**Minimum direct gap and ionisation energy for a set of films that contain nitrogen**

For 7 films that contain nitrogen, the minimum direct gap and ionisation energy were calculated with PBE+D3, using CP2K, and the results are collected in the following table. Prior to these calculations, each crystal structure was relaxed with PBE.

```
crystal          crystal structure                     film  minimum direct gap (eV)  ionisation energy (eV)
Si2CN4(100)                   Aea2                    5.5 Å                    3.694                    6.60
AlN(110)               zinc blende                   12.4 Å                    2.915                    5.72
In2PN(11-20)                  P3m1                    3.9 Å                    1.651                    5.45
InN(11-20)                wurtzite                    3.6 Å                    1.315                    5.51
AlGaInN3(11-20)               P3m1                    8.2 Å                    0.915                    5.24
Al4InN5(10-10)                   –  14 Å, In at the surface                    0.751                    4.69
Ca2NF(11-20)                  R-3m                    5.3 Å                    0.516                    2.75
```

The ionisation energy and the minimum direct gap are seen to rise together in most cases, so that crystals with a higher ionisation energy tend to show a larger minimum direct gap. An exception to this is found in InN(11-20) and In2PN(11-20). The ionisation energy of InN(11-20) is higher (5.51 eV against 5.45 eV), yet its minimum direct gap is smaller, at 1.315 eV compared with 1.651 eV. The minimum direct gap ranges from 0.516 eV for Ca2NF(11-20) to 3.694 eV for Si2CN4(100).